Listed below are 6 crystals of four elements. For each, the band gap, effective electron mass, density and formation energy were obtained by calculation with PBEsol in Quantum ESPRESSO.

```
crystal             band gap (eV)  electron mass (mₑ)  density (g/cm³)  formation energy (eV/atom)
Si2GePb3C6 (P31m)           0.677               0.130            8.006                      0.9004
BaSrHgP2 (Cmc2_1)           0.400               0.152            5.893                     -0.9024
La2ScAlSe6 (Fm-3m)          0.696               0.396            5.641                     -1.3493
Ba2ZnB2O6 (R-3m)            3.695               0.458            5.600                     -2.5586
SrLiGaP2 (I-4m2)            0.662               0.313            3.916                     -0.7901
Mg3CdSe2S2 (Cmm2)           2.088               0.196            3.412                     -1.1280
```

A higher formation energy goes, as a rule, with a smaller band gap. The tendency does not hold for Si2GePb3C6 and BaSrHgP2. With a formation energy of 0.9004 eV/atom, Si2GePb3C6 exceeds BaSrHgP2 (-0.9024 eV/atom), but the band gap of Si2GePb3C6, 0.677 eV, is larger than that of BaSrHgP2, 0.400 eV. The largest band gap in the table belongs to Ba2ZnB2O6, with 3.695 eV, and the smallest to BaSrHgP2, with 0.400 eV.